## Calculated minimum direct gaps of crystals that contain aluminium

The minimum direct gaps in this table were calculated for 11 crystals that contain aluminium with PBEsol+D3(BJ). The calculations were run in GPAW 26.7.0. The calculations start from structures that had been relaxed beforehand with PBEsol. The mean atomic mass is taken from the formula of each crystal, not from the calculations.

```
crystal,structure,minimum direct gap (eV),mean atomic mass (u)
Al2InAs3,P3m1,0.8,65.6
Al3InAs4,Cm,1.2,61.9
AlBiO3,R3m,2.8,56.8
Al3GaAs3P,Pm,1.3,50.8
AlBiO4,P3_221,1.3,50.0
AlGaIn2O6,R3,2.2,42.2
AlGa7N8,P3m1,2.2,39.2
AlGaS3,R-3c,1.4,38.6
Al2GaInO6,Cm,2.8,33.5
AlGaO3,R-3c,3.0,28.9
AlHO2,Pnma,6.0,15.0
```

As a rule, though with some exceptions, the crystals with the larger minimum direct gaps have the lower mean atomic masses. Not every pair follows the pattern. For AlBiO3 and AlGaS3, the minimum direct gaps are 2.8 eV and 1.4 eV, so AlBiO3 has the larger minimum direct gap, yet the mean atomic masses are 56.8 u and 38.6 u, and the mean atomic mass of AlBiO3 is the higher one.